## Elastic constant C13 and Grüneisen parameter across crystals of space group I4/mmm

Below are 7 crystals of space group I4/mmm. The elastic constant C13 and Grüneisen parameter in the table come from PET-OMAD-S calculations run in UPET.

```json
[
  {"crystal": "Al2GaN3", "C13 (GPa)": 176.26, "Grüneisen parameter at 300 K": 2.015},
  {"crystal": "Hf3TiH8", "C13 (GPa)": 128.21, "Grüneisen parameter at 300 K": 1.284},
  {"crystal": "HfTi2C3", "C13 (GPa)": 101.15, "Grüneisen parameter at 300 K": 1.453},
  {"crystal": "CaPd2P2", "C13 (GPa)": 95.17, "Grüneisen parameter at 300 K": 2.140},
  {"crystal": "YRu2P2", "C13 (GPa)": 95.12, "Grüneisen parameter at 300 K": 1.930},
  {"crystal": "SrPd2P2", "C13 (GPa)": 86.56, "Grüneisen parameter at 300 K": 2.198},
  {"crystal": "BaPd2P2", "C13 (GPa)": 84.94, "Grüneisen parameter at 300 K": 2.519}
]
```

BaPd2P2 has the largest Grüneisen parameter in the table at 2.519, and Hf3TiH8 the smallest Grüneisen parameter at 1.284. The elastic constant C13 and the Grüneisen parameter tend to move in opposite directions in this table.

An exception to this is Al2GaN3 compared with HfTi2C3. Its elastic constant C13 is higher (176.26 GPa against 101.15 GPa), and still its Grüneisen parameter (2.015) is larger than that of HfTi2C3 (1.453). Split the table into the 3 crystals that contain palladium and the others: the mean Grüneisen parameter is 2.286 for the first group and 1.671 for the second.